## Elastic constant C33, bulk modulus and elastic constant C13 for a set of crystals of space group P6_3/mmc

Listed below are 18 crystals of space group P6_3/mmc, each with its elastic constant C33, bulk modulus and elastic constant C13, all calculated with PET-MAD-S 1.6 as implemented in UPET 0.3.1.

```
crystal    C33 (GPa)  bulk modulus (GPa)  C13 (GPa)
HfNbN2           430                 250      181.5
GaInO3           292                 192      135.1
Ti3SiB2          213                 149      127.7
Zr2RuSi          219                 128      118.8
Hf4SiC3          288                 184      117.5
Nb3Al3C5         313                 208      114.6
TiNb2AlC2        297                 186      113.8
V2GaP            176                 138      109.6
CuScO2           411                 146      102.1
Zr4AlN3          261                 163      102.0
GaInS3           142                  80       47.7
Si               197                  87       36.9
GaInSe3          109                  63       36.2
Mg3Sn             75                  47       31.5
Sn                78                  39       19.4
NaSiPb            69                  39       18.8
K2HgAs            34                  20        6.6
Cs2Te             24                  15        5.0
```

At the extremes of the table are HfNbN2, whose elastic constant C13 of 181.5 GPa is the highest elastic constant C13 listed, and Cs2Te, whose elastic constant C13 of 5.0 GPa is the lowest elastic constant C13. Crystals with a higher bulk modulus tend, on the whole, to have a higher elastic constant C13 as well.

Zr4AlN3 departs from this trend. Its bulk modulus is higher than that of Zr2RuSi (163 GPa against 128 GPa), yet its elastic constant C13 is lower (102.0 GPa against 118.8 GPa). Separating out the 3 crystals that contain niobium gives a mean elastic constant C13 of 136.6 GPa for this group and 67.7 GPa for the others. The series GaInO3 135.1 GPa, GaInS3 47.7 GPa, GaInSe3 36.2 GPa, in which one element descends its group, shows an elastic constant C13 that decreases throughout.